# Results for films with (110) faces: work function and density of states near the Fermi level

Using GPAW with PBEsol, we computed work function and density of states near the Fermi level for 14 films with (110) faces. The values follow.

| crystal | crystal structure | film | work function (eV) | DOS within 0.2 eV of the Fermi level (states/eV per atom) |
|---|---|---|---|---|
| HfAl(110) | Cmcm | 6.2 Å | 3.45 | 1.32 |
| MnFeNi2(110) | Pmmm | 8.1 Å | 4.88 | 1.26 |
| NiMo(110) | P4/mmm | 11.1 Å | 4.38 | 1.03 |
| ZrRu(110) | CsCl type | 11.4 Å | 4.24 | 0.68 |
| LaInCu2(110) | – | 7 Å, In at the surface | 3.24 | 0.63 |
| GaFeCo2(110) | – | 8 Å, Ga at the surface | 4.78 | 0.62 |
| ZnGaNi2(110) | – | 8 Å, Ga at the surface | 4.83 | 0.54 |
| Ti2NbN3(110) | I4/mmm | 6.4 Å | 2.96 | 0.47 |
| Al2InNi3Cu3(110) | – | 12 Å, In at the surface | 4.43 | 0.47 |
| LiBi(110) | P4/mmm | 7.1 Å | 4.17 | 0.46 |
| Al2Pt(110) | – | 8 Å, Al at the surface | 4.53 | 0.44 |
| Sc2ZrN3(110) | – | 10 Å, Zr at the surface | 2.93 | 0.39 |
| Au(110) | bcc | 11.5 Å | 5.17 | 0.31 |
| CdO(110) | rock salt | 8.3 Å | 4.93 | 0.22 |

The highest density of states near the Fermi level belongs to HfAl(110) (1.32 states/eV per atom), the lowest to CdO(110) (0.22 states/eV per atom). No clear link between the work function and the density of states near the Fermi level appears here. With almost equal work functions of 4.88 eV and 4.83 eV, MnFeNi2(110) and ZnGaNi2(110) still differ clearly in density of states near the Fermi level: 1.26 states/eV per atom against 0.54 states/eV per atom.